Calculated maximum zone-centre phonon frequency without LO shift, minimum direct gap and volume per atom of crystals of two elements

The table lists the maximum zone-centre phonon frequency without LO shift, minimum direct gap and volume per atom of 7 crystals of two elements. All values were calculated with PBE+D3 in VASP 6.6.1.

| crystal | max. phonon at Γ, no LO shift (cm⁻¹) | minimum direct gap (eV) | volume per atom (Å³) |
|---|---|---|---|
| BP (zinc blende) | 812 | 3.415 | 11.570 |
| AlP (zinc blende) | 434 | 3.229 | 20.530 |
| NaCl (rock salt) | 156 | 5.098 | 22.457 |
| LiC (Immm) | 1888 | 3.481 | 11.355 |
| CaF2 (fluorite) | 315 | 7.447 | 13.772 |
| Mg3As2 (P-3m1) | 289 | 1.061 | 20.858 |
| InP (zinc blende) | 290 | 0.555 | 25.900 |

In most cases, a higher maximum zone-centre phonon frequency without LO shift comes with a smaller volume per atom. AlP and CaF2 break the pattern. The maximum zone-centre phonon frequency without LO shift is 434 cm⁻¹ for AlP and 315 cm⁻¹ for CaF2. The volume per atom is 20.530 Å³ for AlP and 13.772 Å³ for CaF2, so that of AlP is larger.